The following table collects density, effective electron mass and mean nearest-neighbour distance for 7 crystals of space group Fm-3m. These are calculated values, obtained with PBEsol using GPAW 26.7.0. The mean atomic mass follows from the formula alone, so it is not among the calculated results. Whether all of these crystals can be made is a question that calculations of this kind leave open, and some of them exist only on paper.

| crystal | density (g/cm³) | electron mass (mₑ) | mean nearest-neighbour distance (Å) | mean atomic mass (u) |
|---|---|---|---|---|
| CsRbCd2Br6 | 4.70 | 0.148 | 2.96 | 92.26 |
| Cs2CdHgCl6 | 4.58 | 0.189 | 2.82 | 79.15 |
| Li2AgSbBr6 | 3.68 | 0.262 | 2.94 | 72.29 |
| PbF3 | 4.89 | 0.423 | 2.12 | 66.05 |
| K3GaF6 | 3.00 | 0.556 | 2.21 | 30.10 |
| Na3ScF6 | 2.63 | 0.598 | 2.20 | 22.79 |
| K2ScTlBr6 | 3.64 | 1.024 | 2.95 | 80.70 |

The mean nearest-neighbour distance of CsRbCd2Br6, 2.96 Å, is the largest in the table, while that of PbF3, 2.12 Å, is the smallest. There is a tendency in the table for the mean atomic mass to be higher where the mean nearest-neighbour distance is larger. The tendency is not without exceptions. Compare Li2AgSbBr6 with Cs2CdHgCl6: the mean nearest-neighbour distance of Li2AgSbBr6, 2.94 Å, is larger than the 2.82 Å of Cs2CdHgCl6, and yet the mean atomic mass of Li2AgSbBr6, 72.29 u, is lower than that of Cs2CdHgCl6, 79.15 u.